# Values of ionisation energy and mean nearest-neighbour distance in films with (11-20) faces that contain nitrogen

Below are calculated ionisation energy and mean nearest-neighbour distance for 11 films with (11-20) faces that contain nitrogen. The values come from PBEsol calculations run in the unnamed plane-wave code.

```
crystal           crystal structure    film  ionisation energy (eV)  mean nearest-neighbour distance (Å)
GaAgBrN(11-20)                  R3m   8.3 Å                   6.225                                 2.08
Al3InN4(11-20)                 P3m1   6.4 Å                   5.500                                 1.86
Ga2PN(11-20)                   P3m1   5.3 Å                   5.424                                 2.00
Al2In2P3N(11-20)               P3m1   5.8 Å                   5.420                                 2.25
MgGeN2(11-20)                  P3m1   9.6 Å                   4.843                                 1.86
GaIn3AsN3(11-20)               P3m1   5.4 Å                   4.823                                 2.11
MgZn2N2(11-20)                P-3m1   8.3 Å                   4.807                                 2.04
B2PN(11-20)                    P3m1  10.1 Å                   4.570                                 1.63
ZnMoN2(11-20)              P6_3/mmc   5.8 Å                   4.018                                 1.91
YAlInN3(11-20)                 P3m1   4.8 Å                   3.817                                 2.07
Li5NCl2(11-20)                 R-3m   9.0 Å                   3.556                                 2.11
```

Al2In2P3N(11-20) marks the upper end of the mean nearest-neighbour distance range with 2.25 Å, and B2PN(11-20) the lower end with 1.63 Å. No systematic dependence of the mean nearest-neighbour distance on the ionisation energy is apparent. Al3InN4(11-20) and Al2In2P3N(11-20) have nearly the same ionisation energy (5.500 eV and 5.420 eV) but clearly different mean nearest-neighbour distances (1.86 Å and 2.25 Å).